### Mean nearest-neighbour distance and surface energy calculated for films that contain niobium

Calculations with PBEsol, run in VASP, gave the mean nearest-neighbour distance and surface energy of 10 films that contain niobium, which are listed in the table.

```
crystal           crystal structure    film  mean nearest-neighbour distance (Å)  surface energy (J/m²)
Li2TaNbO6(11-20)                R-3   7.7 Å                               1.9212                  1.242
Ta2NbN3(010)                   Imm2  13.5 Å                               2.0439                  3.434
Ta2Nb2Mo2C3(001)               C2/m   7.0 Å                               2.1266                  2.555
Hf4NbC3N2(010)                 Imm2   4.5 Å                               2.1752                  1.991
NbSi2B(11-20)                   R3m   4.7 Å                               2.1837                  1.685
HfNbN2(001)                    Pmmn  15.8 Å                               2.1886                  2.469
TaNbW2Si8(010)                 Cmm2  12.0 Å                               2.5460                  2.427
NbW2Mo(010)                    Cmm2   4.5 Å                               2.5725                  3.102
NbAl2Ru(100)                  I-4m2   7.9 Å                               2.5821                  2.028
TaNbW2Mo2(010)                 Amm2   4.5 Å                               2.5985                  3.018
```

Comparing the surface energy with the mean nearest-neighbour distance gave no clear pattern for the crystals in the table.